Computed volume per atom and minimum optical phonon frequency for crystals that contain aluminium

The table lists the volume per atom and minimum optical phonon frequency of 12 crystals that contain aluminium, calculated with PBEsol in the unnamed plane-wave code.

| crystal | structure | volume per atom (Å³) | min. optical phonon at Γ (cm⁻¹) |
|---|---|---|---|
| Sc2AlGaO6 | R3 | 10.318 | 180.74 |
| Al4GaP7N12 | P3m1 | 10.791 | −699.56 |
| Sc7AlN8 | C2/m | 10.819 | 170.39 |
| Al3NiCuRu | Cmcm | 12.873 | −63.85 |
| Al6AsPN4 | P3m1 | 13.492 | 36.00 |
| Ti6AlGaC2 | P4/mmm | 14.079 | 150.14 |
| Al6WMo | P4/mmm | 14.881 | 111.38 |
| Ta4Al3Ru | Im-3m | 16.027 | −104.21 |
| ZnAl4 | Ccce | 17.447 | −36.64 |
| Al3Sn | C2/m | 19.307 | 16.39 |
| BaAlSiH | P3m1 | 20.297 | 145.82 |
| Al3Te4 | Fd-3m | 27.537 | 51.11 |

No consistent trend connects the minimum optical phonon frequency with the volume per atom here. The minimum optical phonon frequency spans from −699.56 cm⁻¹ for Al4GaP7N12 to 180.74 cm⁻¹ for Sc2AlGaO6. For the 3 crystals that contain nitrogen, the minimum optical phonon frequency averages −164.39 cm⁻¹, compared with 50.10 cm⁻¹ for the rest.

Where the tabulated phonon frequency is negative, it stands for an imaginary frequency. This signals that the structure cannot remain stable in this form.